# Crystals that contain chlorine: band gaps

Below are 9 crystals that contain chlorine. The columns give their band gaps. These values come from PBE+D3 calculations in CP2K 2026.2. The crystal structures were relaxed beforehand with PBEsol. The mean atomic mass does not come from the calculations. The formula fixes it.

| crystal | band gap (eV) | mean atomic mass (u) |
|---|---|---|
| BaClF (P4/nmm) | 5.39 | 64 |
| KCl (rock salt) | 5.29 | 37 |
| RbK2Cl3 (I4/mmm) | 5.14 | 45 |
| BaCl2 (Pnma) | 4.99 | 69 |
| Na2BrCl (P4/mmm) | 4.59 | 40 |
| Rb2CuSbCl6 (P-3m1) | 1.74 | 57 |
| Cs2Pb2Br3Cl3 (P-4m2) | 1.58 | 103 |
| Rb2CuAsCl6 (P-3m1) | 1.34 | 52 |
| CuAgCl2 (R-3m) | 0.00 | 61 |

The largest band gap belongs to BaClF, with 5.39 eV. The smallest belongs to CuAgCl2, with 0.00 eV. The mean atomic mass and the band gap seem unrelated in this set. Split the table by whether the crystals contain copper. The 3 that do have a mean band gap of 1.03 eV. The rest have 4.50 eV.